For 11 crystals that contain magnesium, the volume per atom, band gap and effective electron mass given here were computed with LDA, using SIESTA.

```
crystal         structure  volume per atom (Å³)  band gap (eV)  electron mass (mₑ)
Mg2Al3GaO8           R-3m                  9.58          4.570                 0.4
Mg2CdO3              C2/m                 10.37          2.087                 0.3
MgPbF4             P4/mmm                 12.94          3.491                 0.9
CaMgSe2            P4/mmm                 22.39          1.266                 0.3
Mg3AsP               Pmm2                 22.61          1.182                 0.2
Mg5SeS4               R3m                 23.11          2.676                 0.2
Mg5CdSe4S2             Cm                 24.92          2.428                 0.2
Mg2Zn3CdTe2Se4         Cm                 25.57          0.886                 0.1
Mg3Zn3Te5Se          P3m1                 29.42          1.011                 0.2
KMgSb              P4/nmm                 29.77          1.318                 0.3
MgPbSeS              P3m1                 29.91          0.894                 0.4
```

At 4.570 eV, the band gap of Mg2Al3GaO8 is the largest listed, whereas that of Mg2Zn3CdTe2Se4, at 0.886 eV, is the smallest. There is a broad tendency for the band gap to move opposite to the volume per atom, so that a larger volume per atom mostly comes with a smaller band gap. Among the crystals that break the pattern are Mg5CdSe4S2 and CaMgSe2, where a larger volume per atom for Mg5CdSe4S2 (24.92 Å³ against 22.39 Å³) goes with a larger band gap (2.428 eV against 1.266 eV).